# Table of maximum gap near the Fermi level and change in volume per atom for point defects in crystals that contain thorium

What follows is a table of maximum gap near the Fermi level and change in volume per atom for 10 point defects in crystals that contain thorium, computed with the unnamed code at the PBEsol level.

```
crystal	crystal structure	defect	max. gap near the Fermi level (eV)	change in volume (%)
ThTi2O6	C2/c	25% In	3.147	3.4
ThS2	Pnma	I-doped, cell of 24 atoms	0.812	2.7
ThHf2O6	P-31m	5.56% N	3.235	0.6
ThHfSi2O8	I-4m2	N-doped, cell of 36 atoms	3.545	0.4
ThO2	I4/mmm	N-doped, −2% biaxial strain in the (001) plane, cell of 24 atoms	3.706	0.4
Th2SiGeO8	I-4m2	Al-doped, cell of 48 atoms	4.399	-0.3
ThSeO	P4/nmm	S-doped, cell of 24 atoms	0.622	-0.8
ThPtSn	half-Heusler	Zr-doped, cell of 24 atoms	0.631	-2.0
ThPdSn	half-Heusler	25% As	0.228	-2.2
ThGeO4	I4_1/amd	Ta-doped, cell of 36 atoms	3.557	-3.1
```

Among the crystals listed, the largest maximum gap near the Fermi level belongs to Al-doped Th2SiGeO8 (4.399 eV) and the smallest maximum gap near the Fermi level to ThPdSn with 25% As (0.228 eV). The maximum gaps near the Fermi level do not follow the changes in volume per atom in any clear way across this set. The mean maximum gap near the Fermi level is 3.173 eV among the 7 crystals that contain oxygen and 0.557 eV among the rest.